This table collects calculated Poisson's ratio and elastic constant C12 for 7 crystals that contain copper, obtained with PET-OMat-S+D3(BJ) in UPET 0.3.1.

| crystal | Poisson's ratio | C12 (GPa) |
|---|---|---|
| ScCd2CuS4 (I-42m) | 0.4094 | 62 |
| ScInCu2O4 (R-3m) | 0.3675 | 71 |
| Cu2HgGeTe4 (I-42m) | 0.3470 | 46 |
| Cu3SbS3 (R3c) | 0.3351 | 36 |
| AlGaCu2Te4 (I-4) | 0.3172 | 47 |
| Al3CuP2Se2 (P-4m2) | 0.3000 | 37 |
| Cu2GeCl6 (R-3) | 0.2185 | 21 |

- Among these crystals, the Poisson's ratio is highest for ScCd2CuS4 (0.4094) and lowest for Cu2GeCl6 (0.2185).
- Most crystals with a higher elastic constant C12 also show a higher Poisson's ratio.
- An exception appears when ScInCu2O4 is compared with ScCd2CuS4. With an elastic constant C12 of 71 GPa against 62 GPa, ScInCu2O4 has the higher elastic constant C12, while its Poisson's ratio (0.3675) is lower than that of ScCd2CuS4 (0.4094).